## Table of net spin moment per atom and density of states near the Fermi level: films that contain silicon

For 7 films that contain silicon, the net spin moment per atom and density of states near the Fermi level given here were computed at the r2SCAN level using VASP 6.6.1. Before these calculations, all structures were relaxed with PBEsol.

| crystal | crystal structure | film | net moment per atom (μB) | DOS within 0.2 eV of the Fermi level (states/eV per atom) |
|---|---|---|---|---|
| LaMn2Si2(101) | I4/mmm | 3.7 Å | 1.47 | 0.80 |
| FeCo2Si(110) | Heusler | 5.9 Å | 1.40 | 0.53 |
| MnFeSi4(110) | – | 8 Å, Mn at the surface | 0.72 | 0.50 |
| CdCoIrSi(110) | P4mm | 6.0 Å | 0.32 | 0.53 |
| VMo2Si5Ge(010) | Cm | 6.8 Å | 0.21 | 0.47 |
| CoNiSi2(110) | Pmm2 | 6.5 Å | 0.14 | 0.49 |
| CoRuSi2(001) | P2_1 | 9.2 Å | 0.09 | 0.40 |

A larger net spin moment per atom usually goes with a higher density of states near the Fermi level in this table. One departure concerns MnFeSi4(110) and CdCoIrSi(110). The net spin moment per atom is 0.72 μB for MnFeSi4(110) and 0.32 μB for CdCoIrSi(110), while the density of states near the Fermi level is 0.50 states/eV per atom and 0.53 states/eV per atom respectively, so the density of states near the Fermi level of MnFeSi4(110) is lower despite the larger net spin moment per atom. The densities of states near the Fermi level range from 0.40 states/eV per atom for CoRuSi2(001) to 0.80 states/eV per atom for LaMn2Si2(101).